The following table holds calculated values. It gives the defect formation energy and gap between filled and empty levels for 12 point defects in crystals that contain zinc. The calculations used PBE in VASP.

```
crystal     crystal structure                                             defect  defect formation energy (eV)  gap between filled and empty levels (eV)
Mg5Zn3O8                 C2/m  Mg-on-Zn antisite (site 1 of 2), cell of 32 atoms                         -2.89                                     2.506
MgZnAl4O8                  Cm          O vacancy (site 1 of 8), cell of 27 atoms                          6.31                                     1.845
ZnBeO2                  I-42d                        O vacancy, cell of 31 atoms                          4.57                                     1.786
Mg3Zn3SeS5               P3m1   Se-on-S antisite (site 5 of 5), cell of 36 atoms                          0.19                                     1.781
Zn2SeS                  P-4m2                        S vacancy, cell of 31 atoms                          3.47                                     1.773
MgZnSiO4                 Imma                Si-on-Zn antisite, cell of 28 atoms                          1.08                                     1.664
ZnSnO3                    R-3                   O interstitial, cell of 41 atoms                          2.15                                     0.892
ZnCd2TeSeS               Pmm2  Zn-on-Cd antisite (site 1 of 4), cell of 24 atoms                         -0.11                                     0.429
Zn7HgSe2S6                 Cm   Zn-on-S antisite (site 5 of 6), cell of 32 atoms                          4.13                                     0.101
Li2ZnSeO               P4/mmm                Se-on-Zn antisite, cell of 40 atoms                          2.66                                     0.022
ZnAl2O4                spinel                Al-on-Zn antisite, cell of 28 atoms                         -0.35                                     0.000
ZnGa2Te4                  I-4                Ga-on-Zn antisite, cell of 35 atoms                          0.68                                     0.000
```

Knowing the gap between filled and empty levels of a crystal here says little about its defect formation energy. Among these crystals, the defect formation energy is highest for the O vacancy in MgZnAl4O8 (6.31 eV). It is lowest for the Mg-on-Zn antisite in Mg5Zn3O8 (-2.89 eV). The gap between filled and empty levels is almost equal for the O vacancy in ZnBeO2 (1.786 eV) and the Se-on-S antisite in Mg3Zn3SeS5 (1.781 eV). The defect formation energy is not. It is 4.57 eV for the O vacancy in ZnBeO2 and 0.19 eV for the Se-on-S antisite in Mg3Zn3SeS5. The defect energies are for neutral defects. The atoms involved are exchanged with the pure elements.